Each row holds one of 14 films with (11-20) faces, with its mean nearest-neighbour distance and band gap as calculated by PBE in GPAW 26.7.0.

```
crystal         crystal structure                     film  mean nearest-neighbour distance (Å)  band gap (eV)
ZrHf2(11-20)                    –  10 Å, Zr at the surface                                 3.05          0.000
Be(11-20)                     hcp                   13.6 Å                                 2.18          0.000
CoNiSi4(11-20)               R-3m                    7.6 Å                                 2.33          0.000
PtTeSe(11-20)               P-3m1                    5.9 Å                                 2.56          0.000
MoSiC2(11-20)              P6_3mc                    6.2 Å                                 1.89          0.000
GeBi(11-20)                     –   9 Å, Ge at the surface                                 2.67          0.000
Li2Ag(11-20)                  R3m                    5.9 Å                                 2.64          0.000
NbN(11-20)                WC type                    8.9 Å                                 2.16          0.000
SrGe2(11-20)                    –   8 Å, Sr at the surface                                 2.80          0.000
CrAuO2(11-20)                R-3m                    6.1 Å                                 1.96          0.329
GeTe(11-20)                   R3m                   10.5 Å                                 2.73          0.675
MgGeN2(11-20)                P3m1                    4.9 Å                                 1.87          0.802
Ca2TeSe(11-20)               R-3m                    8.7 Å                                 2.92          1.879
BeSe(11-20)              wurtzite                    7.3 Å                                 2.18          3.221
```

At 3.05 Å, the mean nearest-neighbour distance of ZrHf2(11-20) is the largest in the table. MgGeN2(11-20) sits at the other end with 1.87 Å. Across these crystals, the mean nearest-neighbour distance and the band gap do not relate in any obvious pattern. NbN(11-20) and BeSe(11-20) match closely in mean nearest-neighbour distance (2.16 Å against 2.18 Å) and still differ clearly in band gap (0.000 eV against 3.221 eV).